## Density of states near the Fermi level and Fermi velocity of crystals of two elements

The table below gathers 6 crystals of two elements and gives their density of states near the Fermi level and Fermi velocity, all calculated with LDA in SIESTA. The structures themselves were not optimized in this step but had already been relaxed with PBEsol.

| crystal | structure | DOS within 0.2 eV of the Fermi level (states/eV per atom) | mean Fermi velocity (×10⁵ m/s) |
|---|---|---|---|
| TaP | WC type | 0.153 | 4.00 |
| W2Mo | Fmmm | 0.522 | 7.49 |
| VCu2 | Immm | 0.700 | 2.70 |
| AlFe | CsCl type | 1.082 | 3.21 |
| NiRu | P-3m1 | 1.464 | 2.75 |
| FeCo | I4_1/amd | 1.565 | 2.17 |

In most cases, the crystals with the higher density of states near the Fermi level turn out to be the ones with the lower Fermi velocity. W2Mo and TaP go against the tendency: W2Mo has the higher density of states near the Fermi level of the two (0.522 states/eV per atom against 0.153 states/eV per atom), while its Fermi velocity is higher (7.49 ×10⁵ m/s against 4.00 ×10⁵ m/s). The highest density of states near the Fermi level in the table belongs to FeCo, at 1.565 states/eV per atom, while TaP sits at the other end with 0.153 states/eV per atom.